This table covers 12 films with (010) faces that contain molybdenum. The density of states near the Fermi level and work function shown for each were calculated with PBEsol, with SIESTA as the code. For the structures, we relied on a prior relaxation with PBE.

| crystal | crystal structure | film | DOS within 0.2 eV of the Fermi level (states/eV per atom) | work function (eV) |
|---|---|---|---|---|
| ZrHf2MoC4(010) | C2/m | 6.5 Å | 0.405 | 3.41 |
| MoGe2(010) | Pnma | 5.2 Å | 0.518 | 4.52 |
| Mo2C(010) | Pbcn | 9.1 Å | 0.708 | 3.89 |
| W2MoSi3Ge3(010) | Cm | 7.0 Å | 0.713 | 4.33 |
| NbWMo2(010) | Cmm2 | 9.1 Å | 0.800 | 4.27 |
| WMo(010) | Cmmm | 9.0 Å | 0.834 | 4.50 |
| W3Mo2(010) | Fmmm | 6.7 Å | 0.976 | 4.58 |
| WMoSi4(010) | Cmmm | 3.9 Å | 1.110 | 4.48 |
| TiNbMo2(010) | Imm2 | 8.9 Å | 1.113 | 4.16 |
| Nb2WMo(010) | Cmm2 | 4.6 Å | 1.239 | 4.19 |
| MoSiGe(010) | Cmmm | 4.0 Å | 1.279 | 4.45 |
| TiMo(010) | Cmmm | 7.0 Å | 1.296 | 4.27 |

For this set of crystals, knowing the density of states near the Fermi level tells us little about the work function. The highest density of states near the Fermi level in the table belongs to TiMo(010) (1.296 states/eV per atom), and the lowest to ZrHf2MoC4(010) (0.405 states/eV per atom).